With rSCAN in GPAW 26.7.0, the minimum direct gaps were calculated for 10 crystals that contain oxygen. The results are listed in the table. For the structures, an earlier relaxation with PBE was used. The mean atomic mass is fixed by the formula. It is not obtained from the calculations.

```json
[
  {"crystal": "Na2TeO (P31m)", "minimum direct gap (eV)": 1.2, "mean atomic mass (u)": 47.4},
  {"crystal": "SnO2 (fluorite)", "minimum direct gap (eV)": 1.7, "mean atomic mass (u)": 50.2},
  {"crystal": "ZrTiPb2O6 (I4mm)", "minimum direct gap (eV)": 3.2, "mean atomic mass (u)": 64.9},
  {"crystal": "Lu2SO2 (P-3m1)", "minimum direct gap (eV)": 3.5, "mean atomic mass (u)": 82.8},
  {"crystal": "Y2SO2 (P-3m1)", "minimum direct gap (eV)": 3.8, "mean atomic mass (u)": 48.4},
  {"crystal": "ZrHfO4 (P4/mmm)", "minimum direct gap (eV)": 3.8, "mean atomic mass (u)": 55.6},
  {"crystal": "LaAlO3 (cubic perovskite)", "minimum direct gap (eV)": 4.1, "mean atomic mass (u)": 42.8},
  {"crystal": "LaYAl2O6 (I-42m)", "minimum direct gap (eV)": 4.2, "mean atomic mass (u)": 37.8},
  {"crystal": "ZrO2 (fluorite)", "minimum direct gap (eV)": 4.2, "mean atomic mass (u)": 41.1},
  {"crystal": "Li8ZrO6 (R-3)", "minimum direct gap (eV)": 5.7, "mean atomic mass (u)": 16.2}
]
```

The minimum direct gap ranges from 1.2 eV for Na2TeO to 5.7 eV for Li8ZrO6. When the crystals are compared, a higher mean atomic mass is usually matched by a smaller minimum direct gap. Lu2SO2 is an exception. Its mean atomic mass is higher than that of Na2TeO (82.8 u against 47.4 u). Yet its minimum direct gap, 3.5 eV, is larger than that of Na2TeO, 1.2 eV. The crystals that contain zirconium number 4. A mean minimum direct gap of 4.2 eV is found for them, against 3.1 eV for the rest.